For 19 films that contain rubidium, the electron affinity, minimum direct gap and ionisation energy were calculated with HSE06 in VASP 6.6.1. The results are listed in the table below. The crystal structures were relaxed beforehand with PBEsol.

```
crystal          crystal structure                     film  electron affinity (eV)  minimum direct gap (eV)  ionisation energy (eV)
RbI(110)                 CsCl type                   12.3 Å                    1.44                    4.189                     5.6
CsRbTiF6(11-20)               P3m1                    6.0 Å                    2.06                    7.167                     9.2
RbK2Br3(001)                     –   10 Å, K at the surface                    1.49                    5.430                     6.9
Cs2RbBr3(001)                    –  10 Å, Cs at the surface                    0.99                    5.287                     6.3
RbAg2Br3(001)                    –  10 Å, Ag at the surface                    4.90                    2.843                     7.5
Rb2CaH3F(001)                    –   15 Å, F at the surface                    0.71                    4.101                     4.4
RbLiSe(100)                 P4/nmm                   11.4 Å                    1.66                    2.964                     4.6
RbKZn2P2(11-20)                  –   8 Å, Rb at the surface                    1.80                    2.045                     3.8
RbAuS(100)                       –  10 Å, Au at the surface                    1.92                    2.919                     4.8
Rb2CaH4(001)                     –   15 Å, H at the surface                    0.72                    4.301                     4.8
RbBr(110)                CsCl type                   14.4 Å                    1.20                    4.650                     5.9
Rb2KI3(001)                      –  10 Å, Rb at the surface                    1.21                    4.949                     6.2
RbHfAgTe3(010)              P2_1/m                   12.5 Å                    3.51                    1.627                     5.1
Rb2CaH3Cl(001)                   –  15 Å, Cl at the surface                    1.13                    5.038                     5.9
RbLaS2(11-20)                 R-3m                    8.5 Å                    1.44                    3.476                     4.9
RbTcO4(001)                 I4_1/a                   13.1 Å                    3.75                    4.902                     8.6
CsRbSnF6(11-20)               P3m1                    9.3 Å                    2.49                    7.343                     9.8
Rb3Tl2AuS3(100)                  –  10 Å, Tl at the surface                    4.27                    1.067                     5.0
CsRbCl2(001)                     –  14 Å, Rb at the surface                    1.12                    5.902                     7.0
```

The ionisation energy ranges from 3.8 eV for RbKZn2P2(11-20) to 9.8 eV for CsRbSnF6(11-20). As a rule, a larger minimum direct gap goes with a higher ionisation energy, though not in every case.

The tendency does not hold for Rb2CaH3F(001) and RbHfAgTe3(010). The minimum direct gap of Rb2CaH3F(001), 4.101 eV, is larger than that of RbHfAgTe3(010), 1.627 eV, but its ionisation energy, 4.4 eV, is lower than the 5.1 eV of RbHfAgTe3(010). Among the 4 crystals that contain caesium, the ionisation energy averages 8.1 eV, and among the others it averages 5.6 eV.